Below you will find volume per atom and density of 7 crystals that contain bismuth. The numbers come from SevenNet-l3i5 calculations run in SevenNet. Keep in mind that the mean atomic mass is taken from the formula rather than calculated.

\begin{tabular}{lrrrr}
\hline
crystal & structure & volume per atom (Å³) & mean atomic mass (u) & density (g/cm³) \\
\hline
GaInBi2 & P3m1 & 36.601 & 151 & 6.834 \\
KBiTe2 & R-3m & 38.059 & 126 & 5.490 \\
K2BiSbTe4 & C2/m & 37.431 & 115 & 5.098 \\
TaBiO4 & P-4m2 & 12.566 & 76 & 9.997 \\
Ba2NbBiO6 & Pmm2 & 18.367 & 67 & 6.080 \\
LaSc2BiO6 & P3m1 & 13.956 & 53 & 6.351 \\
Li2NbBiO6 & P4/m & 12.624 & 41 & 5.416 \\
\hline
\end{tabular}

Sorting by volume per atom mostly sorts by mean atomic mass as well: crystals with a larger volume per atom generally show a higher mean atomic mass. LaSc2BiO6 goes against this: its volume per atom is larger than that of TaBiO4 (13.956 Å³ against 12.566 Å³), yet its mean atomic mass is lower (53 u against 76 u). The largest volume per atom in the table belongs to KBiTe2, at 38.059 Å³, and the smallest to TaBiO4, at 12.566 Å³. Taking the 4 crystals that contain oxygen as one group, their mean volume per atom is 14.378 Å³, while the rest of the table averages 37.364 Å³.